**Calculated substitution energy, change in volume per atom and maximum gap near the Fermi level of chlorine-doped crystals that contain oxygen**

The substitution energy, change in volume per atom and maximum gap near the Fermi level reported here for 11 chlorine-doped crystals that contain oxygen are calculated values. I obtained them with r2SCAN, as implemented in the unnamed code, and list them in the table.

```
crystal    crystal structure                      defect  substitution energy (eV)  change in volume (%)  max. gap near the Fermi level (eV)
Na2SO4                  Fddd  Cl-doped, cell of 28 atoms                     3.034                  10.6                                 3.0
GeO2                P4_2/mnm  Cl-doped, cell of 24 atoms                     5.772                   8.9                                 1.5
Na4SeSO8                F222  Cl-doped, cell of 28 atoms                     1.612                   8.1                                 3.0
K6Si2O7               P2_1/c  Cl-doped, cell of 30 atoms                     3.985                   8.0                                 3.7
GeSnO4                  P2/c  Cl-doped, cell of 24 atoms                     5.042                   7.7                                 1.5
Mg2ZnCdO4             P4/mmm  Cl-doped, cell of 32 atoms                     4.507                   6.0                                 0.9
Ca3SiO5                  R3m  Cl-doped, cell of 27 atoms                     5.020                   5.9                                 2.5
Ba2LaRuO6                R-3  Cl-doped, cell of 30 atoms                     1.407                   3.3                                 0.7
Ta2O5                   Cmmm  Cl-doped, cell of 28 atoms                     3.663                   2.9                                 2.9
NbAlO4                  Pbcn  Cl-doped, cell of 48 atoms                     4.503                   2.4                                 3.2
ZrTiO4                Pmc2_1  Cl-doped, cell of 24 atoms                     3.185                  -1.4                                 2.6
```

I see no systematic connection between the substitution energy and the maximum gap near the Fermi level in these data. I find the largest maximum gap near the Fermi level for Cl-doped K6Si2O7 (3.7 eV) and the smallest maximum gap near the Fermi level for Cl-doped Ba2LaRuO6 (0.7 eV). Defect energies are for neutral defects, with atoms taken from or returned to the pure elements.